Computed maximum shift of a host atom and defect formation energy across point defects in crystals that contain niobium

We report here the maximum shift of a host atom and defect formation energy of 11 point defects in crystals that contain niobium. Each value comes from a PET-OMat-S calculation run in UPET.

| crystal | crystal structure | defect | max. shift of a host atom (Å) | defect formation energy (eV) |
|---|---|---|---|---|
| Ti2NbAl12Mo | Pmmm | Al-on-Ti antisite, cell of 32 atoms | 0.06 | 2.6 |
| Ti2NbCN2 | P3m1 | Ti vacancy (next to 6 N), cell of 23 atoms | 0.08 | 3.5 |
| Nb2CrB2 | P4/mbm | Cr vacancy, cell of 29 atoms | 0.09 | 2.0 |
| Nb4C3 | R-3m | N interstitial, cell of 29 atoms | 0.03 | -2.2 |
| HfTa2NbC4 | C2/m | Nb-on-Ta antisite, cell of 32 atoms | 0.02 | 0.3 |
| TiNbCo4 | F-43m | Nb-on-Ti antisite, cell of 24 atoms | 0.03 | 0.5 |
| NbAl12 | Im-3 | Al vacancy, cell of 25 atoms | 0.21 | 1.5 |
| Ta2NbC3 | P-3m1 | N interstitial, cell of 25 atoms | 0.21 | 4.0 |
| Nb2C | CdI2 type | Nb vacancy, −1% biaxial strain in the (0001) plane, cell of 26 atoms | 0.05 | 4.1 |
| Li2TaNbO6 | R-3 | Ta-on-Nb antisite, cell of 40 atoms | 0.02 | -1.2 |
| NbP | I4_1md | Nb interstitial, cell of 37 atoms | 2.09 | 6.7 |

The highest defect formation energy in the table belongs to the Nb interstitial in NbP, at 6.7 eV, and the lowest to the N interstitial in Nb4C3, at -2.2 eV. When the crystals are compared pairwise, the one with the larger maximum shift of a host atom mostly has the higher defect formation energy too. Against this trend, the Al vacancy in NbAl12 has a larger maximum shift of a host atom than the Nb vacancy in Nb2C (0.21 Å versus 0.05 Å), and still the defect formation energy of the Al vacancy in NbAl12 is lower: 1.5 eV against 4.1 eV. Defect energies here refer to neutral defects and to exchange of atoms with the pure elements.